Here we compare 8 crystals of space group P2/c that contain oxygen in terms of their lattice parameter b, net spin moment per atom, mean nearest-neighbour distance and lattice parameter c. The values were computed with PBEsol, using the unnamed code.

| crystal | b (Å) | net moment per atom (μB) | mean nearest-neighbour distance (Å) | c (Å) |
|---|---|---|---|---|
| NbFeO4 | 5.6182 | 0.83 | 1.91 | 4.96 |
| DyNbO4 | 5.4039 | 0.83 | 1.97 | 5.29 |
| NbMnO4 | 5.5954 | 0.67 | 1.93 | 4.95 |
| DyTaO4 | 5.4368 | 0.83 | 1.98 | 5.29 |
| NbNiO4 | 5.4485 | 0.17 | 1.91 | 4.98 |
| NiWO4 | 5.6235 | 0.33 | 1.88 | 4.89 |
| MnWO4 | 5.7137 | 0.83 | 1.89 | 4.97 |
| CuWO4 | 5.5242 | 0.17 | 1.87 | 5.03 |

The lattice parameter b spans a range from 5.4039 Å for DyNbO4 to 5.7137 Å for MnWO4. On the whole, the lattice parameter c is smaller in crystals whose lattice parameter b is larger, although not in every case. A counterexample is provided by MnWO4 and NbMnO4. With a lattice parameter b of 5.7137 Å, MnWO4 lies above NbMnO4 at 5.5954 Å, but its lattice parameter c, at 4.97 Å, is larger than the 4.95 Å found for NbMnO4. For the 3 crystals that contain tungsten, the lattice parameter b averages 5.6205 Å. The other crystals in the table average 5.5006 Å.